### Calculated effective electron mass and band gap of crystals that contain germanium

The effective electron mass and band gap listed here for 10 crystals that contain germanium are calculated values. We obtained them with vdW-DF-cx in SIESTA 5.4.2. The structures used here are not relaxed with the same method. They were relaxed earlier with r2SCAN. The mean atomic mass is included for reference. It follows from the formula and involves no calculation of the crystal.

| crystal | electron mass (mₑ) | mean atomic mass (u) | band gap (eV) |
|---|---|---|---|
| Si3GeO8 (Fmm2) | 1.138 | 23.7 | 5.11 |
| SrGeH2O4 (I-42d) | 0.422 | 28.3 | 4.32 |
| SiGeO4 (P321) | 0.901 | 27.5 | 3.98 |
| MgGe3O7 (C2) | 0.304 | 32.2 | 2.76 |
| ZnGe3O7 (C2) | 0.263 | 35.9 | 2.31 |
| YGe3H3O6 (R3m) | 0.851 | 31.2 | 2.11 |
| LuGe3H3O6 (R3m) | 0.883 | 37.8 | 2.09 |
| ScGe3H3O6 (R3m) | 0.872 | 27.8 | 1.92 |
| Ge3SnO7 (C2) | 1.164 | 40.8 | 1.41 |
| Ge7Te3Se3S (Cm) | 0.166 | 82.9 | 0.39 |

Of the crystals listed, Si3GeO8 has the largest band gap (5.11 eV) and Ge7Te3Se3S the smallest (0.39 eV). Across the table, a larger band gap tends to go with a lower mean atomic mass. MgGe3O7 and ScGe3H3O6 are an example where the tendency fails: the band gap of MgGe3O7 is larger (2.76 eV against 1.92 eV), and still its mean atomic mass, 32.2 u, is higher than the 27.8 u found for ScGe3H3O6.